## Comparing minimum direct gap, effective electron mass and effective hole mass across crystals of three elements

For this part of the report we calculated the minimum direct gap, effective electron mass and effective hole mass of 8 crystals of three elements using RPBE in PySCF, and the results are collected in the table. All crystal structures come from an earlier relaxation with PBEsol.

```
crystal,structure,minimum direct gap (eV),electron mass (mₑ),hole mass (mₑ)
ZrSn3C4,P-43m,2.231,0.392,0.725
Al3SbAs2,P3m1,0.739,0.107,0.235
BaCa2S3,P-3m1,2.757,0.413,0.488
Al4AsP3,R3m,2.390,0.335,0.350
TiCdN2,R-3m,1.185,1.083,0.327
Cd2PbS3,Cc,2.117,0.758,1.057
CaPbTe2,R-3m,1.519,0.192,0.251
BiSbTe3,Pnma,0.392,0.225,0.167
```

When we compare the minimum direct gap with the effective hole mass, we see that a larger minimum direct gap usually comes with a larger effective hole mass. BaCa2S3 and Cd2PbS3 depart from this pattern. The minimum direct gap is larger for BaCa2S3 (2.757 eV) than for Cd2PbS3 (2.117 eV), yet the effective hole mass of BaCa2S3, at 0.488 mₑ, is smaller than the 1.057 mₑ found for Cd2PbS3. The largest minimum direct gap we found belongs to BaCa2S3, at 2.757 eV. The smallest belongs to BiSbTe3, at 0.392 eV.